The following table contains mean nearest-neighbour distance, electron affinity, band gap and ionisation energy for 11 films that contain tellurium. The values were calculated with VASP at the PBEsol level.

| crystal | crystal structure | film | mean nearest-neighbour distance (Å) | electron affinity (eV) | band gap (eV) | ionisation energy (eV) |
|---|---|---|---|---|---|---|
| Cd4Te2SeS(11-20) | R3m | 4.4 Å | 2.60 | 3.613 | 2.0 | 5.591 |
| Mg2Zn2Te3S(010) | Cm | 6.4 Å | 2.48 | 3.577 | 1.9 | 5.510 |
| MgZnCdTe3(10-10) | P6_3mc | 7.7 Å | 2.68 | 3.704 | 1.7 | 5.362 |
| BeTe(110) | – | 12 Å, Te at the surface | 2.40 | 3.682 | 1.6 | 5.247 |
| ZnTe(10-10) | – | 11 Å, Te at the surface | 2.58 | 3.495 | 1.7 | 5.160 |
| MgHg2Te3(100) | I-4m2 | 6.9 Å | 2.77 | 4.019 | 1.1 | 5.076 |
| Te5Se(100) | C2 | 17.6 Å | 2.76 | 4.541 | 0.4 | 4.952 |
| LiBiTeSe(100) | Pmn2_1 | 6.7 Å | 2.78 | 4.259 | 0.6 | 4.893 |
| Te8S(100) | C2 | 14.7 Å | 2.73 | 4.197 | 0.5 | 4.699 |
| Li2Te(111) | antifluorite | 11.3 Å | 2.76 | 1.815 | 2.7 | 4.543 |
| Pb4Te2SeS(010) | C2/m | 11.0 Å | 2.94 | 4.327 | 0.2 | 4.508 |

Among the crystals listed, Te5Se(100) has the largest electron affinity, at 4.541 eV, and Li2Te(111) the smallest, at 1.815 eV. Crystals with a larger band gap tend to have a smaller electron affinity.

This tendency is not followed by Cd4Te2SeS(11-20) and ZnTe(10-10). Although Cd4Te2SeS(11-20) has the larger band gap (2.0 eV against 1.7 eV), its electron affinity is larger (3.613 eV against 3.495 eV). The 4 crystals that contain selenium have a mean electron affinity of 4.185 eV, the others one of 3.498 eV.